For this part of the work we calculated the minimum optical phonon frequency, lattice parameter c and mean nearest-neighbour distance of 7 crystals of space group P6_422, using PBE as implemented in GPAW 26.7.0, and the results are collected in the table below. The mean atomic mass depends only on the formula, so it is not an outcome of the calculations.

| crystal | min. optical phonon at Γ (cm⁻¹) | c (Å) | mean atomic mass (u) | mean nearest-neighbour distance (Å) |
|---|---|---|---|---|
| ZnTe | 45 | 9.7429 | 96.5 | 2.7100 |
| WSi2 | 151 | 6.6498 | 80.0 | 2.5807 |
| MoSi2 | 191 | 6.6136 | 50.7 | 2.5708 |
| ZnSe | 49 | 9.1381 | 72.2 | 2.5197 |
| CrSi2 | 202 | 6.3716 | 36.1 | 2.4757 |
| ZnS | 60 | 8.7354 | 48.7 | 2.3950 |
| ZnO | 42 | 7.6247 | 40.7 | 2.0303 |

Of all the entries, CrSi2 shows the highest minimum optical phonon frequency, namely 202 cm⁻¹, and ZnO the lowest, namely 42 cm⁻¹. In most cases, the crystals whose lattice parameter c is larger are those whose minimum optical phonon frequency is lower. The comparison between ZnSe and ZnO runs the other way. Although the lattice parameter c of ZnSe is larger, at 9.1381 Å against 7.6247 Å, its minimum optical phonon frequency is higher, at 49 cm⁻¹ against 42 cm⁻¹. The mean minimum optical phonon frequency of the 3 crystals that contain silicon is 181 cm⁻¹. The crystals that remain have a mean minimum optical phonon frequency of 49 cm⁻¹.